# Crystals of four elements, calculated volume per atom and shear modulus

Listed are 13 crystals of four elements with their volume per atom and shear modulus, all computed at the SevenNet-l3i5 level in SevenNet.

```
crystal      structure  volume per atom (Å³)  shear modulus (GPa)
Hf2Nb2CrC5         R3m                11.319                150.6
Ti3VMn4B4         Amm2                 9.970                122.8
Sc2AlInN4           Cm                11.202                102.9
Zr2NbSiO8         Cmmm                11.610                 94.5
Ti2Nb3VN6         P3m1                10.181                 80.2
TaNbAg2O6        Fm-3m                12.901                 78.1
KLaTa2O6        P4/mmm                13.413                 66.7
Lu2GaInO6           R3                12.602                 65.4
Cu2Ir2W3Mo          Pm                14.692                 64.8
Sc2AlGaN4           Pm                12.800                 53.3
Mg3ZnSeS3        Pm-3m                18.396                 37.9
Mg2ZrHfSi2       P-3m1                18.192                 23.1
MgZn4Te2Se3        R3m                26.820                 19.3
```

Where the volume per atom is larger, the shear modulus is mostly lower. Against this, Hf2Nb2CrC5 has a larger volume per atom than Ti2Nb3VN6 (11.319 Å³ against 10.181 Å³) but a higher shear modulus (150.6 GPa against 80.2 GPa). Mean volume per atom: 21.136 Å³ for the 3 crystals that contain magnesium, 12.069 Å³ for the rest.